Computed minimum direct gap and shear modulus for a set of crystals that contain germanium

Here we compare 10 crystals that contain germanium in terms of their minimum direct gap and shear modulus. The values were computed with PBEsol, using the unnamed plane-wave code.

```
crystal	minimum direct gap (eV)	shear modulus (GPa)
GeC (P3m1)	3.1	152
GeC7 (P-43m)	2.4	320
TiPtGe (half-Heusler)	1.8	64
SiGeSnN4 (P2_1/m)	1.8	60
Ti2GeSnO8 (Immm)	1.5	105
TiNiGe (half-Heusler)	1.4	91
Si13Ge (R3)	1.3	61
Si2Ge (Imma)	0.4	58
Ge3TeSeS (P3m1)	0.4	29
Ge6Te2Se3S (Cm)	0.3	32
```

On the whole, the minimum direct gap is larger in crystals whose shear modulus is higher, although not in every case. The tendency breaks down for TiNiGe and SiGeSnN4: TiNiGe has the higher shear modulus of the two (91 GPa against 60 GPa), yet its minimum direct gap (1.4 eV) is smaller than that of SiGeSnN4 (1.8 eV). In this set, no crystal exceeds GeC7 in shear modulus (320 GPa), and none falls below Ge3TeSeS (29 GPa).